### Table of change in volume per atom, density of states near the Fermi level and distance to the site's neighbours for point defects in crystals that contain indium

For 12 point defects in crystals that contain indium, I ran PBEsol calculations in the unnamed plane-wave code and collected the change in volume per atom, density of states near the Fermi level and distance to the site's neighbours in the table below.

| crystal | crystal structure | defect | change in volume (%) | DOS within 0.4 eV of the Fermi level (states/eV per atom) | mean distance to neighbours (Å) |
|---|---|---|---|---|---|
| InP | rock salt | 25% Fe | −4.892 | 0.681 | 2.68 |
| In3Sb2P | P3m1 | 25% Ge | −3.340 | 0.217 | 2.66 |
| In | I4/mmm | Nb-doped, cell of 32 atoms | −2.749 | 0.467 | 3.15 |
| In3Cu2Au2Sn | P3m1 | 12.5% Ni | −1.465 | 0.382 | 2.63 |
| InTe | rock salt | Zn-doped, cell of 32 atoms | −1.368 | 0.405 | 2.95 |
| InPt7 | Fm-3m | Ge-doped, cell of 32 atoms | −0.698 | 1.008 | 2.76 |
| Mg2AlIn | P2/m | Si-doped, cell of 32 atoms | −0.538 | 0.410 | 3.08 |
| GaInSb2 | Cm | Zn-doped, cell of 32 atoms | −0.348 | 0.386 | 2.86 |
| Zr3InN2 | P6_3/mmc | O-doped, cell of 36 atoms | −0.113 | 0.453 | 2.31 |
| In3Pd2 | P-3m1 | Pt-doped, cell of 30 atoms | 0.097 | 0.276 | 2.88 |
| Al3In | I4/mmm | Pb-doped, cell of 32 atoms | 3.029 | 0.445 | 3.11 |
| Sc3InN2 | P6_3/mmc | 25% P | 8.218 | 0.376 | 2.50 |

I could not find a consistent link between the change in volume per atom and the density of states near the Fermi level in these data. Sc3InN2 with 25% P has the largest change in volume per atom in the table at 8.218 %, and InP with 25% Fe the smallest change in volume per atom at −4.892 %.